Calculations with PBE+U in VASP give the volume per atom and net spin moment per atom of 15 crystals of space group Pmm2, collected in the table. The column of mean atomic mass is derived from the formula alone.

| crystal | mean atomic mass (u) | volume per atom (Å³) | net moment per atom (μB) |
|---|---|---|---|
| Gd4CuSn8 | 126.33 | 26.09 | 2.203 |
| Eu2Lu2Ni2C5 | 75.57 | 15.19 | 1.271 |
| Sr3Mn2SbO8 | 44.46 | 13.63 | 0.500 |
| ZrMn4Pb5O15 | 63.48 | 13.21 | 0.483 |
| Ca5TiMn4O15 | 28.32 | 11.30 | 0.481 |
| Sr2LuNi3O7 | 49.10 | 12.77 | 0.385 |
| Ba5EuZn2Au20 | 175.31 | 23.90 | 0.251 |
| Zn3Cr8FeO16 | 33.00 | 10.93 | 0.143 |
| MnCr8Ni3O16 | 32.25 | 10.93 | 0.107 |
| V3CdFe8O16 | 34.57 | 11.67 | 0.107 |
| Fe9Ni3O16 | 33.38 | 11.14 | 0.071 |
| ZrV4Pb5O15 | 62.84 | 14.72 | 0.000 |
| Cr3Fe9O16 | 32.66 | 11.40 | 0.000 |
| Sr2YNi3O7 | 42.48 | 12.93 | 0.000 |
| HfMn2CrO6 | 43.64 | 13.05 | 0.000 |

Averaged over the 12 crystals that contain oxygen, the volume per atom is 12.31 Å³. The remaining crystals average 21.73 Å³. In most cases, the volume per atom is larger where the mean atomic mass is higher. Compared with Ca5TiMn4O15, Zn3Cr8FeO16 has a higher mean atomic mass, 33.00 u against 28.32 u, and nevertheless a smaller volume per atom, 10.93 Å³ against 11.30 Å³.